Computed work function and density of states near the Fermi level across films with (11-20) faces that contain zirconium

The following table gives work function and density of states near the Fermi level for each of 16 films with (11-20) faces that contain zirconium, as calculated at the PBEsol level in Quantum ESPRESSO.

```
crystal,crystal structure,film,work function (eV),DOS within 0.2 eV of the Fermi level (states/eV per atom)
Zr3Nb2(11-20),–,"8 Å, Nb at the surface",4.18,1.40
Zr2Ti3W5C10(11-20),–,"8 Å, Zr at the surface",3.96,0.47
ZrHfSe4(11-20),R-3m,9.9 Å,4.94,0.16
ZrTaNb2N4(11-20),P3m1,7.5 Å,3.95,0.63
ZrNbCN(11-20),P3m1,6.2 Å,3.64,0.53
ZrAs(11-20),P6_3/mmc,3.8 Å,4.62,0.54
Sc2Zr3(11-20),–,"8 Å, Sc at the surface",3.08,1.30
Zr(11-20),hcp,11.1 Å,3.17,1.12
Zr3Hf2(11-20),–,"8 Å, Hf at the surface",3.24,1.21
ZrHfCN(11-20),R3m,8.1 Å,3.25,0.26
ZrHf2CN(11-20),R3m,4.9 Å,3.50,0.91
Zr2Ti2CN3(11-20),R3m,7.8 Å,3.00,0.41
Zr2Hf2C3N(11-20),R-3m,4.9 Å,3.50,0.47
ZrTiN2(11-20),R-3m,9.3 Å,2.79,0.37
ZrHf3N4(11-20),R-3m,4.8 Å,3.62,0.64
Zr2HfNbN4(11-20),P-6m2,4.6 Å,3.70,0.75
```

No clear connection between the work function and the density of states near the Fermi level can be seen in these data. At the upper end of the density of states near the Fermi level column stands Zr3Nb2(11-20) with 1.40 states/eV per atom. At the lower end stands ZrHfSe4(11-20) with 0.16 states/eV per atom. A similar work function does not imply a similar density of states near the Fermi level here. For Zr3Hf2(11-20) the work function is 3.24 eV and the density of states near the Fermi level 1.21 states/eV per atom, for ZrHfCN(11-20) the work function is 3.25 eV and the density of states near the Fermi level 0.26 states/eV per atom.